Calculations with HISS in the unnamed code gave the maximum atomic spin moment, distance to the site's neighbours and change in volume per atom listed here for 8 point defects in crystals that contain oxygen.

| crystal | crystal structure | defect | max. spin moment of an atom (μB) | mean distance to neighbours (Å) | change in volume (%) |
|---|---|---|---|---|---|
| MgWO4 | P2/c | P-doped, cell of 24 atoms | 0.439 | 1.713 | 12.810 |
| Li2O | Pnma | 6.25% P | 0.428 | 2.335 | 7.983 |
| Sr3V2O8 | R-3m | P-doped, cell of 52 atoms | 0.435 | 2.216 | 4.112 |
| Y2Si2O7 | P2_1/m | Bi-doped, cell of 44 atoms | 0.241 | 2.050 | 1.970 |
| TiO2 | Pnma | 6.25% Sb | 0.364 | 1.959 | 1.251 |
| SrTiO3 | I4/mcm | Ir-doped, cell of 40 atoms | 0.588 | 1.972 | 0.384 |
| NbGaO4 | P2/c | Mo-doped, cell of 48 atoms | 0.581 | 1.961 | −0.135 |
| CdO | rock salt | Cu-doped, cell of 32 atoms | 0.780 | 2.216 | −1.236 |

At 2.335 Å, the distance to the site's neighbours of Li2O with 6.25% P is the largest in the table. The smallest is that of P-doped MgWO4, at 1.713 Å. Sorting the crystals by change in volume per atom reveals no clear pattern in the distance to the site's neighbours.